Band gap and effective hole mass of crystals that contain oxygen

Here we have 11 crystals that contain oxygen, and the table gives their band gap and effective hole mass as we calculate them with PBE in CP2K 2026.2. We don't relax the structures in these runs. That step uses LDA, a different method, and happens first. The formula alone fixes the mean atomic mass, so that column needs no calculation.

```
crystal,band gap (eV),hole mass (mₑ),mean atomic mass (u)
SnSiO4 (I4_1md),2.511,1.426,35.13
HfTiSiGeO8 (I-4m2),2.960,2.176,37.92
ZrTiGe2O6 (P4mm),1.421,0.625,38.03
Li2TaNbO6 (R-3),2.968,1.633,38.37
NbInO4 (Cmmm),2.097,1.878,45.29
Sr3Ti2PbO9 (P-3m1),2.675,1.124,47.32
Ti2SnPbO6 (P4/mmm),1.156,0.381,51.76
La2LuNbO7 (Ama2),2.893,1.492,59.79
Cs2Rb2WSeO6 (P3),2.254,1.030,66.30
Cs3RbWSeO6 (P3),2.303,1.097,70.25
TaSn2BiO6 (I4/m),1.063,0.469,72.33
```

The band gap runs from 1.063 eV for TaSn2BiO6 up to 2.968 eV for Li2TaNbO6. Band gap and effective hole mass tend to move together here: a larger band gap usually comes with a larger effective hole mass. Not every pair follows it. Sr3Ti2PbO9 has a band gap of 2.675 eV and NbInO4 one of 2.097 eV, but the effective hole mass of Sr3Ti2PbO9 is 1.124 mₑ, which is smaller than the 1.878 mₑ of NbInO4.

A calculation like this does not settle whether all these crystals can be made. Some of them exist only on paper.